Degree of spin polarisation near the Fermi level, density of states near the Fermi level and maximum atomic spin moment of crystals that contain boron

Using revPBE as implemented in GPAW 26.7.0, we computed the degree of spin polarisation near the Fermi level, density of states near the Fermi level and maximum atomic spin moment of 6 crystals that contain boron, and the table shows them side by side. The atomic positions and cell shapes were taken from PBE relaxations done beforehand. No calculation is behind the mean atomic mass. The formula of each crystal determines it.

```
crystal  structure  degree of spin polarisation (%)  DOS within 0.2 eV of the Fermi level (states/eV per atom)  max. spin moment of an atom (μB)  mean atomic mass (u)
MnFe3B4         Pm                            63.62                                                       0.60                               1.7                    33
VBO3          R-3c                           100.00                                                       0.41                               1.9                    22
FeCoB2        Amm2                            33.04                                                       0.62                               1.0                    34
Fe3CoB4         Pm                            70.76                                                       0.68                               1.3                    34
Co2B        I4/mcm                            49.23                                                       1.00                               1.1                    43
MnB           Pnma                            28.85                                                       0.49                               1.9                    33
```

A larger maximum atomic spin moment generally goes with a lower mean atomic mass here, although individual crystals may not follow it. One pair that goes against it is Co2B and FeCoB2. Although Co2B has the larger maximum atomic spin moment, 1.1 μB compared with 1.0 μB, its mean atomic mass of 43 u is higher than the 34 u of FeCoB2.